## Band gaps in a set of crystals that contain lead

The following table contains calculated values: the band gaps of 9 crystals that contain lead, obtained with optB88-vdW in VASP. Before the present calculations, all structures were relaxed with r2SCAN. The mean atomic mass is not a result of the calculations. It follows directly from the chemical formula.

| crystal | structure | mean atomic mass (u) | band gap (eV) |
|---|---|---|---|
| GePb4Te5 | R-3m | 153.9 | 0.69 |
| Zn5PbTe6 | P3m1 | 108.3 | 0.47 |
| Ag2GePbSe4 | Ama2 | 101.4 | 0.87 |
| HfSnPb2O6 | P4/mmm | 80.8 | 2.53 |
| ZrHfPb2O6 | P4/mmm | 78.0 | 2.45 |
| Zr2HfPb3Se9 | P3m1 | 112.9 | 0.17 |
| Cs2SnPbBr6 | P4/mmm | 107.1 | 1.07 |
| CsPbBr3 | cubic perovskite | 116.0 | 1.70 |
| Cd3PbTe4 | Pm-3m | 131.9 | 0.00 |

The largest band gap is found for HfSnPb2O6 and the smallest for Cd3PbTe4. As the mean atomic mass increases, the band gap mostly decreases. Not every pair follows this pattern. For GePb4Te5 the mean atomic mass is 153.9 u and for Zr2HfPb3Se9 it is 112.9 u, so GePb4Te5 has the higher mean atomic mass, yet the band gap of GePb4Te5, 0.69 eV, is larger than the 0.17 eV of Zr2HfPb3Se9. Likewise, CsPbBr3 has a higher mean atomic mass than Zn5PbTe6, 116.0 u as opposed to 108.3 u, but its band gap of 1.70 eV is larger than that of Zn5PbTe6, which is 0.47 eV. The 3 crystals that contain tellurium have a mean band gap of 0.39 eV, while the others have one of 1.47 eV. Calculations such as these say nothing about whether each crystal can be made, and some of the crystals exist only on paper.